Calculated band gap, ionisation energy and surface energy of films with (11-20) faces that contain tellurium

I computed the band gap, ionisation energy and surface energy of 19 films with (11-20) faces that contain tellurium at the r2SCAN level with GPAW, and the table below summarizes the values.

| crystal | crystal structure | film | band gap (eV) | ionisation energy (eV) | surface energy (J/m²) |
|---|---|---|---|---|---|
| MgTe(11-20) | wurtzite | 13.7 Å | 3.3 | 6.167 | 0.35 |
| MgZn2Te3(11-20) | P3m1 | 4.4 Å | 3.0 | 5.834 | 0.27 |
| Zn3Te2Se(11-20) | P3m1 | 4.3 Å | 2.9 | 5.762 | 0.25 |
| MgCdTe2(11-20) | R3m | 9.2 Å | 2.4 | 5.855 | 0.32 |
| Zn2TeS(11-20) | R3m | 8.1 Å | 2.3 | 5.742 | 0.26 |
| ZnHgTeSe(11-20) | P3m1 | 4.3 Å | 2.3 | 5.877 | 0.18 |
| Zn2HgTe3(11-20) | P3m1 | 4.4 Å | 2.2 | 5.520 | 0.19 |
| Zn2TeSe(11-20) | R3m | 6.2 Å | 2.1 | 5.678 | 0.35 |
| CdTe(11-20) | wurtzite | 13.8 Å | 1.8 | 5.599 | 0.24 |
| CdSiTeC(11-20) | R3m | 3.9 Å | 1.6 | 5.513 | 0.41 |
| Hg2TeS(11-20) | R3m | 4.4 Å | 1.6 | 5.487 | 0.11 |
| CdPbTeS(11-20) | R3m | 8.4 Å | 1.5 | 5.093 | 0.22 |
| SnPbTeSe(11-20) | R3m | 4.4 Å | 1.4 | 4.801 | 0.18 |
| Sn3TeSeS(11-20) | P3m1 | 4.2 Å | 1.3 | 4.945 | 0.13 |
| Sn3Te2Se(11-20) | P-3m1 | 4.4 Å | 1.2 | 4.885 | 0.16 |
| Sn3TeSe2(11-20) | P-3m1 | 8.7 Å | 0.9 | 4.699 | 0.18 |
| GaInTe2(11-20) | R-3m | 4.3 Å | 0.8 | 5.500 | 0.16 |
| ScCuTe2(11-20) | P3m1 | 6.4 Å | 0.7 | 5.034 | 0.53 |
| InBiTe2(11-20) | R-3m | 9.0 Å | 0.4 | 4.246 | 0.27 |

The lowest ionisation energy in this set is that of InBiTe2(11-20) (4.246 eV), and the highest is that of MgTe(11-20) (6.167 eV). In general, the ionisation energy is higher where the band gap is larger, though not in every case. This does not hold for SnPbTeSe(11-20) and GaInTe2(11-20). Although the band gap of SnPbTeSe(11-20) is larger (1.4 eV compared with 0.8 eV), its ionisation energy of 4.801 eV is lower than the 5.500 eV of GaInTe2(11-20). The mean ionisation energy is 4.832 eV among the 4 crystals that contain tin and 5.527 eV among the others.